## Crystals of space group R32 compared by band gap and formation energy

For 13 crystals of space group R32, the band gap and formation energy listed here come from calculations with PBE, carried out in CP2K. The mean atomic mass listed in the table is not a result of the calculations. It follows directly from the chemical formula.

\begin{tabular}{lrrr}
\hline
crystal & band gap (eV) & mean atomic mass (u) & formation energy (eV/atom) \\
\hline
ZrTi2PbO6 & 0.00 & 49 & -2.471 \\
TaNb2N3 & 0.00 & 68 & -1.171 \\
In5Sn & 0.00 & 115 & 0.014 \\
Ru11W & 0.00 & 108 & -0.013 \\
Li2NbBiO6 & 1.36 & 41 & -1.861 \\
Lu2Mg & 0.00 & 125 & 0.073 \\
V3CN2 & 0.00 & 32 & -0.882 \\
BaAl2PbO6 & 0.00 & 49 & -2.186 \\
ScInO3 & 2.65 & 42 & -2.486 \\
Au3Pb2Sb3O8 & 0.00 & 94 & -0.488 \\
Ti2SnPbO6 & 1.10 & 52 & -2.201 \\
Ca2Au3Sb3O8 & 0.00 & 73 & -0.958 \\
NaLiNb2Se6 & 0.00 & 69 & -0.700 \\
\hline
\end{tabular}

Broadly speaking, a higher formation energy goes hand in hand with a higher mean atomic mass in this table. The trend does not always hold. V3CN2 has a higher formation energy than Ti2SnPbO6 (-0.882 eV/atom against -2.201 eV/atom), yet its mean atomic mass is lower: 32 u compared with 52 u.